## Calculated volume per atom and density for crystals of space group Pmn2_1

Here we look at 8 crystals of space group Pmn2_1. For each one, the table gives the volume per atom and density, calculated with PET-MAD-S 1.6 using UPET.

```
crystal  volume per atom (Å³)  density (g/cm³)
Pt2SiSn                 17.26            12.92
InNi2Sb                 16.14             9.10
NiPdGe2                 14.81             8.70
RuTeSe                  20.77             8.20
FeNiB2                   7.72             7.32
ZnCdO2                  13.66             6.37
VMnP2                   12.19             5.72
InAlN2                  12.72             5.54
```

Among these crystals, the density is highest for Pt2SiSn, where it reaches 12.92 g/cm³. It is lowest for InAlN2, at 5.54 g/cm³. Comparing any two crystals in the table, the one with the larger volume per atom will usually have the higher density too. This is a general pattern rather than a rule without exceptions. RuTeSe does not follow this pattern. Its volume per atom of 20.77 Å³ is larger than the 16.14 Å³ of InNi2Sb, yet its density, 8.20 g/cm³, is lower than that of InNi2Sb (9.10 g/cm³). To find the density, we divide the mean atomic mass by the volume per atom. If the mass is given in u and the volume in Å³, we then multiply by 1.6605 to obtain g/cm³.